## Table: band gap and mean nearest-neighbour distance of crystals that contain magnesium

Values of band gap and mean nearest-neighbour distance were calculated for 14 crystals that contain magnesium using r2SCAN in the unnamed plane-wave code and are tabulated here. No calculation is needed for the mean atomic mass, which is fixed by the formula.

```
crystal	band gap (eV)	mean nearest-neighbour distance (Å)	mean atomic mass (u)
MgIn (Amm2)	0.000	3.078	69.6
BaMgIn3 (I-4m2)	0.000	3.078	101.2
Ba2MgAs2 (Cmc2_1)	1.213	2.934	89.8
NaMgSb (P6_3mc)	1.284	2.905	56.4
LaMg2Ge2 (P-3m1)	0.000	2.815	66.6
MgZnIN (R3m)	0.000	2.393	57.6
MgZnS2 (Pmc2_1)	3.307	2.364	38.5
MgCo6Si4Ge2 (P3m1)	0.000	2.349	48.9
Mg2ZrTiO6 (P4/mmm)	1.331	2.072	28.4
MgZr4ZnO10 (Amm2)	4.805	2.023	38.4
SrMgOsO4 (I4mm)	0.000	1.992	52.3
MgTa2O6 (Amm2)	4.279	1.867	53.6
MgSiSnO5 (Amm2)	3.081	1.862	31.4
Ca3MgC4N8 (R-3m)	4.003	1.511	19.0
```

There is a positive tendency: where the mean atomic mass is higher, the mean nearest-neighbour distance is usually larger. One exception is MgTa2O6 compared with MgZnS2. Its mean atomic mass of 53.6 u exceeds the 38.5 u of MgZnS2, while its mean nearest-neighbour distance of 1.867 Å is smaller than the 2.364 Å of MgZnS2. SrMgOsO4 and Mg2ZrTiO6 also run against the tendency. The mean atomic mass of SrMgOsO4 is higher, at 52.3 u compared with 28.4 u, but its mean nearest-neighbour distance, 1.992 Å, is smaller than that of Mg2ZrTiO6 (2.072 Å).